**Crystals that contain nitrogen and their calculated density, effective electron mass and minimum direct gap**

In this exercise we examine 8 crystals that contain nitrogen. The table reports their density, effective electron mass and minimum direct gap, each calculated with AM05 as implemented in SIESTA 5.4.2.

| crystal | structure | density (g/cm³) | electron mass (mₑ) | minimum direct gap (eV) |
|---|---|---|---|---|
| Li3AgH8N4 | I-4 | 2.33 | 0.503 | 2.08 |
| TiHgN2 | P3m1 | 8.11 | 0.430 | 1.29 |
| KMgScN2 | P-4m2 | 2.37 | 0.396 | 2.52 |
| AlN | wurtzite | 3.24 | 0.301 | 4.24 |
| SrMg2N2 | P4mm | 3.31 | 0.214 | 1.39 |
| Ga3AlN4 | P3m1 | 5.39 | 0.199 | 2.34 |
| InBN2 | P3m1 | 6.06 | 0.169 | 0.79 |
| Ba8Bi4NF | C2/m | 6.17 | 0.109 | 0.77 |

A higher density is generally accompanied by a smaller minimum direct gap in this table. Consider, as a counterexample, AlN and Li3AgH8N4. The density is 3.24 g/cm³ for AlN and 2.33 g/cm³ for Li3AgH8N4, whereas the minimum direct gap is 4.24 eV and 2.08 eV, so the minimum direct gap of AlN is larger despite its higher density. The density ranges from 2.33 g/cm³ for Li3AgH8N4 to 8.11 g/cm³ for TiHgN2.

Whether each of these crystals can be made is not settled by calculations of this kind. Some of them exist only on paper.